This table brings together 9 crystals of space group Pm-3 and reports their maximum zone-centre phonon frequency without LO shift, transverse speed of sound and lattice parameter a, which we compute with MACE-MPA-0 in MACE 0.3.16.

| crystal | max. phonon at Γ, no LO shift (cm⁻¹) | transverse speed of sound (km/s) | a (Å) |
|---|---|---|---|
| Nb6SiAs | 264.1 | 3.3 | 5.1434 |
| V6NiCu | 178.1 | 2.9 | 4.6768 |
| Cr6CdGe | 242.2 | 2.9 | 4.6887 |
| CoCuW6 | 168.5 | 2.5 | 4.9183 |
| V6FeGe | 181.4 | 3.4 | 4.6691 |
| RhIrW6 | 146.0 | 2.4 | 4.9630 |
| Hf6GaPb | 165.5 | 1.9 | 5.5462 |
| PtIrMo6 | 155.0 | 2.4 | 4.9865 |
| Nb6CoCu | 250.5 | 2.8 | 5.0935 |

On the whole, the transverse speed of sound grows with the maximum zone-centre phonon frequency without LO shift: where the maximum zone-centre phonon frequency without LO shift is higher, the transverse speed of sound is mostly higher too. One exception involves Nb6CoCu and V6FeGe. Although Nb6CoCu has the higher maximum zone-centre phonon frequency without LO shift, with 250.5 cm⁻¹ against 181.4 cm⁻¹, its transverse speed of sound of 2.8 km/s is lower than that of V6FeGe, 3.4 km/s. The transverse speed of sound ranges from 1.9 km/s for Hf6GaPb to 3.4 km/s for V6FeGe.